Here we compare linear thermal expansion coefficient at 300 K, Grüneisen parameter, longitudinal speed of sound and bulk modulus for 16 crystals that contain strontium. The values come from calculations with PET-OMAD-S, run in UPET 0.3.1.

\begin{tabular}{lrrrrr}
\hline
crystal & structure & linear thermal expansion at 300 K (×10⁻⁶/K) & Grüneisen parameter at 300 K & longitudinal speed of sound (km/s) & bulk modulus (GPa) \\
\hline
SrIn2H2 & P-3m1 & 13.4 & 0.840 & 3.52 & 38.8 \\
Sr2WMoO8 & I-4 & 12.0 & 1.115 & 4.46 & 69.5 \\
Sr2CaBi2 & P-3m1 & 14.2 & 1.149 & 2.86 & 29.1 \\
SrPd & Cmcm & 14.9 & 1.196 & 3.33 & 41.7 \\
SrH2 & Pnma & 18.2 & 1.280 & 4.53 & 38.6 \\
SrMo2PbO8 & I-4 & 14.0 & 1.287 & 4.28 & 69.3 \\
SrCd2P2 & P-3m1 & 12.6 & 1.327 & 4.48 & 60.9 \\
NaSrP & P-62m & 18.9 & 1.353 & 4.90 & 38.1 \\
SrGa2H2 & P-3m1 & 20.9 & 1.403 & 4.34 & 45.8 \\
BaSrCd4As4 & C2/m & 15.6 & 1.480 & 3.71 & 49.2 \\
Ba3SrS4 & Pm-3m & 15.4 & 1.624 & 4.32 & 44.9 \\
SrHCl & P4/nmm & 21.6 & 1.666 & 4.51 & 41.9 \\
SrPb3Te4 & Pm-3m & 21.0 & 1.928 & 2.85 & 35.1 \\
SrPb3Se4 & Pm-3m & 21.0 & 2.093 & 3.24 & 47.1 \\
SrPb3S4 & Pm-3m & 20.7 & 2.158 & 3.66 & 53.6 \\
SrCaPd4P4 & Cmmm & 15.1 & 2.275 & 5.26 & 116.1 \\
\hline
\end{tabular}

Grüneisen parameter and linear thermal expansion coefficient at 300 K tend to move together. Where the Grüneisen parameter is larger, the linear thermal expansion coefficient at 300 K is mostly larger. One exception is SrCaPd4P4 compared with SrGa2H2. The Grüneisen parameter of SrCaPd4P4 is larger (2.275 against 1.403). Its linear thermal expansion coefficient at 300 K, 15.1 ×10⁻⁶/K, is still smaller than the 20.9 ×10⁻⁶/K of SrGa2H2.

The same happens with SrCd2P2 and Sr2CaBi2. Here SrCd2P2 has a larger Grüneisen parameter (1.327, compared with 1.149 for Sr2CaBi2). Its linear thermal expansion coefficient at 300 K, however, is smaller. The values are 12.6 ×10⁻⁶/K for SrCd2P2 and 14.2 ×10⁻⁶/K for Sr2CaBi2. SrCd2P2 and NaSrP have nearly the same Grüneisen parameter, 1.327 and 1.353. Their linear thermal expansion coefficient at 300 K differs clearly: 12.6 ×10⁻⁶/K against 18.9 ×10⁻⁶/K. Group the crystals by whether they contain lead. There are 4 that do, with a mean linear thermal expansion coefficient at 300 K of 19.2 ×10⁻⁶/K. The others have a mean of 16.1 ×10⁻⁶/K. Whether each crystal can be made is a separate question. Calculations like these leave it open. Some of the crystals exist only on paper.